**Calculated band gap and density of crystals of space group C2**

The table below lists the calculated band gap and density of 9 crystals of space group C2. All values were obtained with PBEsol in VASP.

\begin{tabular}{lrr}
\hline
crystal & band gap (eV) & density (g/cm³) \\
\hline
In2B3N5 & 2.07 & 5.9 \\
LiAl4Ag3O8 & 1.25 & 4.7 \\
CoNi3Pd2 & 0.00 & 10.3 \\
AgAuSn3 & 0.00 & 9.3 \\
TaNbP2 & 0.00 & 9.0 \\
Cd2Si2SbAs3 & 0.32 & 5.2 \\
AlIn3As2N2 & 0.00 & 5.9 \\
Na3Al2AgB2S8 & 2.46 & 2.8 \\
MgZnAs2O7 & 2.40 & 4.5 \\
\hline
\end{tabular}

The density and the band gap largely run against each other, so a higher density mostly comes with a smaller band gap. An exception is In2B3N5: its density is higher than that of Cd2Si2SbAs3 (5.9 g/cm³ against 5.2 g/cm³), yet its band gap is larger (2.07 eV against 0.32 eV).